The following table gives minimum direct gap, elastic constant C12 and elastic constant C11 for 8 crystals of three elements. The values were obtained with PBE, as implemented in VASP.

```
crystal	structure	minimum direct gap (eV)	C12 (GPa)	C11 (GPa)
KNaO	half-Heusler	1.920	13.24	73.81
KBiO2	R-3m	1.719	45.20	135.17
ZnBeS2	P3m1	3.107	51.06	133.18
Al3GaP4	P-43m	1.677	59.11	125.44
GaIn3S6	R3	0.383	68.10	116.87
HfGeO4	F-43m	4.396	88.95	112.02
LaIn2N3	P-3m1	0.778	98.27	226.15
GaAl3N4	P-43m	3.318	144.54	275.32
```

In this table, the minimum direct gap and the elastic constant C12 show no clear relation. The largest minimum direct gap belongs to HfGeO4 (4.396 eV). The smallest belongs to GaIn3S6 (0.383 eV).